## Values of distance to the site's neighbours and gap between filled and empty levels across silicon-doped crystals that contain carbon

The table below holds the distance to the site's neighbours and gap between filled and empty levels of 9 silicon-doped crystals that contain carbon, obtained from r2SCAN calculations performed in the unnamed plane-wave code.

```
crystal,crystal structure,defect,mean distance to neighbours (Å),gap between filled and empty levels (eV)
LiC2O2,C2/m,"Si-doped, cell of 50 atoms",1.554,1.9
Y2CN2O2,P6_3/mmc,"Si-doped, cell of 42 atoms",1.572,2.4
CsAgC2,P4_2/mmc,"Si-doped, cell of 32 atoms",1.655,1.9
CaC2,C2/m,"Si-doped, cell of 72 atoms",1.674,1.4
C,–,"Si-doped, sheet, cell of 32 atoms",1.750,0.1
In2CS,R3m,"Si-doped, cell of 52 atoms",1.786,0.0
Al2TeC,R3m,"Si-doped, cell of 64 atoms",1.814,0.0
Ge3C5,P-43m,"Si-doped, cell of 64 atoms",1.883,1.3
Y2CS,R-3m,"Si-doped, cell of 28 atoms",2.738,0.0
```

Crystals with a larger distance to the site's neighbours tend to have a smaller gap between filled and empty levels. The trend does not hold for Si-doped Ge3C5 and Si-doped In2CS. Although the distance to the site's neighbours of Si-doped Ge3C5 is larger (1.883 Å versus 1.786 Å), its gap between filled and empty levels, 1.3 eV, is larger than that of Si-doped In2CS, 0.0 eV. Si-doped Y2CS has the largest distance to the site's neighbours in the table at 2.738 Å, while Si-doped LiC2O2 has the smallest at 1.554 Å.